Computed minimum direct gap, electron affinity and ionisation energy of films with (110) faces

The table below lists the minimum direct gap, electron affinity and ionisation energy of 10 films with (110) faces, calculated with HSEsol in VASP. Structural relaxation was carried out separately, with r2SCAN, prior to these calculations.

| crystal | crystal structure | film | minimum direct gap (eV) | electron affinity (eV) | ionisation energy (eV) |
|---|---|---|---|---|---|
| AlAs(110) | zinc blende | 6.0 Å | 1.2 | 4.9 | 5.868 |
| InAgSe2(110) | I-42d | 4.3 Å | 2.9 | 3.8 | 6.582 |
| CdSiBi2(110) | I-42d | 11.5 Å | 0.7 | 4.1 | 4.596 |
| SiGe(110) | zinc blende | 5.9 Å, H-capped | 2.1 | 3.0 | 5.139 |
| HfSi2C3(110) | Cmc2_1 | 5.0 Å | 1.9 | 2.3 | 4.130 |
| ZnSnSb2(110) | I-42d | 8.9 Å | 1.1 | 4.4 | 4.936 |
| MgSiAs2(110) | I-42d | 10.5 Å | 1.6 | 4.1 | 5.684 |
| InCuSe2(110) | I-42d | 4.1 Å | 2.2 | 3.8 | 6.023 |
| GaCuS2(110) | I-42d | 7.5 Å | 2.6 | 3.6 | 6.206 |
| BiVO4(110) | I4_1/amd | 7.7 Å | 3.3 | 5.0 | 8.378 |

Of the crystals listed, BiVO4(110) has the highest ionisation energy, at 8.378 eV, while HfSi2C3(110) has the lowest, at 4.130 eV. Crystals with a higher ionisation energy tend to have a larger minimum direct gap as well, although the trend is not strict. One departure from the trend: AlAs(110) has a higher ionisation energy than SiGe(110) (5.868 eV versus 5.139 eV), while its minimum direct gap is smaller (1.2 eV versus 2.1 eV). The same departure from the tendency appears for ZnSnSb2(110) and HfSi2C3(110). Although ZnSnSb2(110) has the higher ionisation energy of the two (4.936 eV versus 4.130 eV), its minimum direct gap is smaller: 1.1 eV against 1.9 eV. The 4 crystals that contain silicon have a mean ionisation energy of 4.887 eV, against 6.332 eV for the others.